For each of 6 crystals of the CsCl type, the table records the degree of spin polarisation near the Fermi level, density of states near the Fermi level, maximum atomic spin moment and Fermi velocity as calculated with LAK in VASP. Before these calculations, the structures were relaxed with PBE.

\begin{tabular}{lrrrr}
\hline
crystal & degree of spin polarisation (\%) & DOS within 0.2 eV of the Fermi level (states/eV per atom) & max. spin moment of an atom (μB) & mean Fermi velocity (×10⁵ m/s) \\
\hline
FeRu & 85 & 0.98 & 3.2 & 2.96 \\
DyBi & 84 & 4.25 & 4.4 & 0.92 \\
NiPd & 79 & 0.93 & 1.0 & 3.99 \\
CoPt & 73 & 0.73 & 2.3 & 4.66 \\
TiCo & 71 & 0.54 & 1.5 & 4.32 \\
RuRe & 32 & 1.13 & 1.2 & 4.80 \\
\hline
\end{tabular}

There is a general tendency for the Fermi velocity to be lower in crystals with a higher degree of spin polarisation near the Fermi level. Compared with DyBi, FeRu has the higher degree of spin polarisation near the Fermi level (85 % against 84 %) and yet the higher Fermi velocity (2.96 ×10⁵ m/s against 0.92 ×10⁵ m/s). In this table the highest degree of spin polarisation near the Fermi level belongs to FeRu (85 %) and the lowest to RuRe (32 %). With a degree of spin polarisation near the Fermi level of 85 %, FeRu nearly matches DyBi (84 %). Its Fermi velocity of 2.96 ×10⁵ m/s, however, is clearly different from the 0.92 ×10⁵ m/s of DyBi.